## Crystals of space group P-4m2: lattice thermal conductivity at 300 K, elastic constant C33 and Poisson's ratio

This data set lists the lattice thermal conductivity at 300 K, elastic constant C33 and Poisson's ratio of 9 crystals of space group P-4m2. All values were calculated with PET-OMAD-S in UPET.

```
crystal     lattice thermal conductivity at 300 K (W/(m K))  C33 (GPa)  Poisson's ratio
Cd3HgS4                                                2.75      70.78             0.38
MgZnTe2                                               10.65      57.08             0.33
AlGa2InAs4                                            14.21      90.11             0.28
ZnBeS2                                                30.36     128.18             0.27
Be4Te3Se                                              46.53     101.71             0.23
AlBAs2                                                77.68     168.51             0.26
GaInN2                                                81.82     216.71             0.30
AlBN2                                                109.81     496.43             0.24
GaAlN2                                               129.87     268.98             0.26
```

At 496.43 GPa, the elastic constant C33 of AlBN2 is the highest in the table, whereas that of MgZnTe2, at 57.08 GPa, is the lowest. As a rule, though not without exception, a higher elastic constant C33 is accompanied by a higher lattice thermal conductivity at 300 K in this set.

Cd3HgS4 and MgZnTe2 go against this tendency. The elastic constant C33 of Cd3HgS4 is higher (70.78 GPa compared with 57.08 GPa), but its lattice thermal conductivity at 300 K, at 2.75 W/(m K), is lower than the 10.65 W/(m K) of MgZnTe2. The 3 crystals that contain nitrogen have a mean elastic constant C33 of 327.37 GPa. For the remaining entries the mean is 102.73 GPa.